The density, volume per atom and formation energy of 6 crystals of space group R-3m were computed with SevenNet 0.13.0, using SevenNet-0, and are shown in the following table. Mind that the mean atomic mass is not calculated here. It is fixed by the chemical formula.

```
crystal,density (g/cm³),volume per atom (Å³),formation energy (eV/atom),mean atomic mass (u)
MoB2,7.04,9.248,-0.5173,39.2
Zr3NbC4,6.78,12.702,-0.7971,51.8
SiGe5N8,6.00,9.953,-0.1584,35.9
BaMgF4,4.30,15.310,-3.4537,39.6
MgSiN2,3.87,8.626,-0.9447,20.1
Mg8As4BrCl3,3.20,22.054,-0.9865,42.5
```

If one sorts the crystals by density, the formation energy mostly increases along with it: a higher density tends to come with a higher formation energy. Compare MoB2 with SiGe5N8. The density of MoB2 is higher (7.04 g/cm³ against 6.00 g/cm³), while its formation energy is lower (-0.5173 eV/atom against -0.1584 eV/atom), contrary to the tendency. The mean formation energy is -1.7950 eV/atom for the 3 crystals that contain magnesium and -0.4909 eV/atom for all others.